Calculated defect formation energy and density of states near the Fermi level of point defects in crystals that contain scandium

This exercise uses calculated data for 18 point defects in crystals that contain scandium. The table gives defect formation energy and density of states near the Fermi level, obtained with PBEsol in GPAW.

| crystal | crystal structure | defect | defect formation energy (eV) | DOS within 0.4 eV of the Fermi level (states/eV per atom) |
|---|---|---|---|---|
| ScZn12 | I4/mmm | H interstitial, cell of 27 atoms | 0.6 | 0.218 |
| ScZrCo4 | F-43m | Co vacancy, cell of 23 atoms | 2.4 | 1.239 |
| MgScB4 | Pmmm | B interstitial, cell of 25 atoms | 3.4 | 0.200 |
| ScHfFe4 | F-43m | Sc-on-Fe antisite, cell of 24 atoms | 1.7 | 0.869 |
| ScTiH4 | R-3m | Sc-on-Ti antisite, cell of 24 atoms | −0.5 | 0.281 |
| Sc2Ta2Al3 | P6/mmm | Al-on-Sc antisite, cell of 28 atoms | 0.7 | 0.547 |
| ScHfSi | P6_3/mmc | Hf vacancy, cell of 35 atoms | 0.1 | 0.852 |
| ScTaC2 | R-3m | Ta vacancy, cell of 27 atoms | 9.7 | 0.336 |
| Sc3SnC | Pm-3m | Sc interstitial, cell of 36 atoms | 4.5 | 0.565 |
| NaMg4Sc | F-43m | Sc-on-Na antisite, cell of 24 atoms | −0.8 | 0.863 |
| YScTa2Ga4As4 | C222 | As vacancy (14-fold site), cell of 23 atoms | 1.9 | 0.543 |
| ScTaInC | P6_3mc | Sc-on-Ta antisite, +0.8% biaxial strain in the (0001) plane, cell of 32 atoms | −0.1 | 0.363 |
| ScNbSi4 | I4/mmm | Nb vacancy, cell of 23 atoms | 2.2 | 0.481 |
| ScAl2As3 | P-6m2 | As vacancy (next to 6 Al), cell of 23 atoms | 1.8 | 0.336 |
| Li2ScAg2 | C2/m | Sc vacancy, cell of 29 atoms | 1.0 | 0.500 |
| ScSn3 | P6_3/mmc | C interstitial, cell of 25 atoms | 1.7 | 0.551 |
| ScZr2CN2 | P3m1 | C vacancy, cell of 23 atoms | 1.3 | 0.248 |
| ScCu2IN2 | P-6m2 | N vacancy, cell of 23 atoms | −0.7 | 0.477 |

Does the density of states near the Fermi level follow the defect formation energy? For these crystals, no clear pattern emerges.

We consider neutral defects only. Each energy assumes that atoms are exchanged with the pure elements.